Formation energy, mean nearest-neighbour distance, density and effective hole mass for crystals that contain silicon

Covered here: 9 crystals that contain silicon, each with its formation energy, mean nearest-neighbour distance, density and effective hole mass as calculated by r2SCAN in VASP 6.6.1.

```json
[
  {"crystal": "Zr2SiGeO8 (Imm2)", "formation energy (eV/atom)": -2.925, "mean nearest-neighbour distance (Å)": 1.86, "density (g/cm³)": 5.3, "hole mass (mₑ)": 1.75},
  {"crystal": "Y2Si2O7 (Fd-3m)", "formation energy (eV/atom)": -3.407, "mean nearest-neighbour distance (Å)": 1.90, "density (g/cm³)": 5.2, "hole mass (mₑ)": 1.49},
  {"crystal": "Ti5SiN8 (F-43m)", "formation energy (eV/atom)": -1.536, "mean nearest-neighbour distance (Å)": 1.91, "density (g/cm³)": 4.3, "hole mass (mₑ)": 0.68},
  {"crystal": "ZnAg2SiSO3 (Pc)", "formation energy (eV/atom)": -1.378, "mean nearest-neighbour distance (Å)": 1.94, "density (g/cm³)": 5.5, "hole mass (mₑ)": 2.20},
  {"crystal": "SiPb6O8 (F-43m)", "formation energy (eV/atom)": -1.638, "mean nearest-neighbour distance (Å)": 2.00, "density (g/cm³)": 7.7, "hole mass (mₑ)": 2.20},
  {"crystal": "Zr3SiO8 (Pmmm)", "formation energy (eV/atom)": -3.149, "mean nearest-neighbour distance (Å)": 2.05, "density (g/cm³)": 5.8, "hole mass (mₑ)": 1.13},
  {"crystal": "SiS2 (P6_222)", "formation energy (eV/atom)": -0.476, "mean nearest-neighbour distance (Å)": 2.14, "density (g/cm³)": 1.9, "hole mass (mₑ)": 0.96},
  {"crystal": "Cd2SiGeP4 (I-4)", "formation energy (eV/atom)": -0.223, "mean nearest-neighbour distance (Å)": 2.34, "density (g/cm³)": 4.3, "hole mass (mₑ)": 0.27},
  {"crystal": "SiGe3 (C2/m)", "formation energy (eV/atom)": 0.008, "mean nearest-neighbour distance (Å)": 2.40, "density (g/cm³)": 4.6, "hole mass (mₑ)": 0.11}
]
```

As a rule, though not always, the entries with a higher formation energy also show a larger mean nearest-neighbour distance. Consider Ti5SiN8 and Zr3SiO8. Although the formation energy of Ti5SiN8 is higher (−1.536 eV/atom against −3.149 eV/atom), its mean nearest-neighbour distance is smaller: 1.91 Å against 2.05 Å.